Listed here are 11 crystals that contain gallium with their estimated Vickers hardness, longitudinal speed of sound and Debye temperature, calculated with PET-OMat-S in UPET 0.3.1.

```
crystal         structure  estimated Vickers hardness (GPa)  longitudinal speed of sound (km/s)  elastic Debye temperature (K)
GaB2PN2              P3m1                              8.06                               7.734                            556
Al4Ga2Sb3AsP2          Pm                              5.01                               5.016                            322
Ga3SbAs2            I-4m2                              5.02                               4.349                            284
Al3GaSb4             Amm2                              4.33                               4.448                            271
AlGa6In5Sb9As3         Cm                              3.63                               3.794                            226
AlGaSbAs               Cm                              4.85                               4.603                            294
Al2GaAsP2            Imm2                              6.73                               6.350                            434
Ga2In2Sb3As            Cm                              3.51                               3.718                            219
Ga5InP6              P3m1                              6.71                               5.636                            388
Al2GaAs2N            P3m1                              4.89                               5.366                            348
AlGaInSb3              Cc                              3.59                               3.883                            228
```

The Debye temperature ranges from 219 K for Ga2In2Sb3As to 556 K for GaB2PN2. In general, a higher longitudinal speed of sound goes with a higher Debye temperature, with some exceptions. Compare Al3GaSb4 and Ga3SbAs2. The longitudinal speed of sound is 4.448 km/s for Al3GaSb4 and 4.349 km/s for Ga3SbAs2. The Debye temperature of Al3GaSb4, 271 K, is nevertheless lower than that of Ga3SbAs2, 284 K. Crystals that contain antimony (7 of them) have a mean Debye temperature of 263 K, compared with 432 K for the others.

Calculations of this kind do not establish that all these crystals can be made. Some of them exist only on paper.